Using VASP at the r2SCAN level, the surface energy, electron affinity and ionisation energy were worked out for 12 films with (11-20) faces, as the table shows.

```
crystal,crystal structure,film,surface energy (J/m²),electron affinity (eV),ionisation energy (eV)
BaSrO2(11-20),P-6m2,9.1 Å,0.906,0.878,2.18
ScAl3N4(11-20),P3m1,8.0 Å,1.873,2.136,5.08
Zn2BeSeS2(11-20),P3m1,3.7 Å,0.314,2.751,6.52
MgZnSe2(11-20),P3m1,10.4 Å,0.423,3.363,6.22
Al2In3As5(11-20),R3m,4.2 Å,0.518,3.536,5.57
ZnCdTe2(11-20),P3m1,13.3 Å,0.217,3.570,5.50
GaInP2(11-20),R3m,4.0 Å,0.593,3.577,5.75
ZnHgSeS(11-20),R3m,4.0 Å,0.183,3.874,6.02
CuRhO2(11-20),R-3m,7.7 Å,1.546,4.633,4.69
InN(11-20),wurtzite,5.4 Å,1.569,4.763,5.32
Al4GaSb5(11-20),R3m,6.5 Å,0.663,4.811,5.09
ZnCuTeS(11-20),R3m,7.6 Å,0.429,5.271,5.42
```

The ionisation energy and the surface energy tended to move in opposite directions in this table. Not every pair followed this tendency. ScAl3N4(11-20) had the higher ionisation energy (5.08 eV against 2.18 eV for BaSrO2(11-20)), yet its surface energy was higher: 1.873 J/m² against 0.906 J/m².